# Table: effective electron mass, minimum direct gap and mean nearest-neighbour distance of crystals that contain arsenic

Calculated effective electron mass, minimum direct gap and mean nearest-neighbour distance for 16 crystals that contain arsenic are tabulated here. Method: PBEsol, program: VASP.

```
crystal,structure,electron mass (mₑ),minimum direct gap (eV),mean nearest-neighbour distance (Å)
AlIn7AsP7,Pm,0.1,0.58,2.5016
Al2InAs3,P3m1,0.1,0.79,2.4821
Al5InSb2As4,Pmm2,0.1,0.57,2.5253
AlGa6As4P3,R3m,0.2,0.93,2.3947
Al7As2P3N2,Imm2,0.2,0.31,2.2097
CaAsO3,Fm-3m,0.2,1.78,2.0452
GaBSbAs,R3m,0.3,0.78,2.2220
Al4As3P,Pmm2,0.3,1.29,2.4172
Al2AsP,F-43m,0.3,1.29,2.3971
Cs2KAsI6,Fm-3m,0.4,2.30,3.1715
AlB2As2P,P3m1,0.4,1.55,2.1137
ScAlAs2,P-4m2,0.5,1.21,2.5133
NbZn2AsO7,C2/m,0.5,3.04,1.8175
SrLi2MgAsPO8,P3,0.6,4.37,1.7757
ScAsO4,I4_1/a,0.8,3.58,1.7981
Nb2SbAsO8,P1,1.4,1.99,1.9006
```

The minimum direct gap spans 0.31 eV (Al7As2P3N2) to 4.37 eV (SrLi2MgAsPO8). In most cases a larger effective electron mass comes with a larger minimum direct gap. The comparison between ScAlAs2 and CaAsO3 breaks the pattern. The effective electron mass is 0.5 mₑ for ScAlAs2 and 0.2 mₑ for CaAsO3, but the minimum direct gap of ScAlAs2, 1.21 eV, is smaller than the 1.78 eV found for CaAsO3. Averaged over the 5 crystals that contain oxygen, the minimum direct gap is 2.95 eV, against 1.05 eV for the remaining ones.